## On the minimum direct gap and electron affinity of films with (010) faces that contain phosphorus

Calculated values of the minimum direct gap and electron affinity are given below for 18 films with (010) faces that contain phosphorus. They were obtained with HSE06@PBE, using GPAW 26.7.0. The geometries had been obtained in advance by relaxation with r2SCAN.

| crystal | crystal structure | film | minimum direct gap (eV) | electron affinity (eV) |
|---|---|---|---|---|
| Na3PN2O6(010) | Imm2 | 10.5 Å | 4.217 | 2.30 |
| Al2PN(010) | Cm | 5.2 Å | 2.919 | 3.45 |
| Al4AsP3(010) | Cm | 7.9 Å | 2.333 | 4.00 |
| AlGaInP3(010) | Cm | 7.9 Å | 2.329 | 3.80 |
| Al6SbAs3P2(010) | Cm | 12.1 Å | 2.166 | 3.54 |
| Al2In2BP5(010) | Cm | 7.7 Å | 2.058 | 3.90 |
| SrCaZn4P4(010) | C2/m | 8.0 Å | 2.039 | 2.46 |
| In4AsP3(010) | Cm | 8.4 Å | 1.969 | 3.70 |
| AlGa2InP4(010) | Cm | 5.9 Å | 1.902 | 4.19 |
| ZnSiAsP(010) | Cc | 11.6 Å | 1.745 | 4.34 |
| Sr3P4(010) | Fdd2 | 8.6 Å | 1.727 | 1.83 |
| ZnSnAsP(010) | Cc | 8.1 Å | 1.589 | 4.19 |
| Al2GaInSb2P2(010) | Cm | 6.2 Å | 1.352 | 4.18 |
| AlGa2As2P(010) | Imm2 | 5.9 Å | 1.329 | 4.70 |
| AlGa3As2P2(010) | Cm | 5.9 Å | 1.189 | 4.69 |
| AlGa3As3P(010) | Cm | 6.0 Å | 1.139 | 4.67 |
| AlGaAsP(010) | Cm | 5.9 Å | 1.116 | 4.71 |
| HgP4(010) | P2_1/c | 15.6 Å | 1.086 | 4.19 |

Among the crystals listed, AlGaAsP(010) has the largest electron affinity, at 4.71 eV, whereas the smallest electron affinity, 1.83 eV, belongs to Sr3P4(010). In general, a larger minimum direct gap is accompanied by a smaller electron affinity, although the relation is not strict. An exception is provided by Al4AsP3(010) and Sr3P4(010). The minimum direct gap is larger for Al4AsP3(010), at 2.333 eV compared with 1.727 eV, yet the electron affinity of Al4AsP3(010) is larger, at 4.00 eV compared with 1.83 eV. A further exception is provided by AlGa2As2P(010) and HgP4(010). The larger minimum direct gap is found for AlGa2As2P(010) (1.329 eV against 1.086 eV), yet its electron affinity of 4.70 eV is larger than the 4.19 eV obtained for HgP4(010). The 7 crystals that contain gallium have a mean electron affinity of 4.42 eV, while the mean for the remaining crystals is 3.45 eV.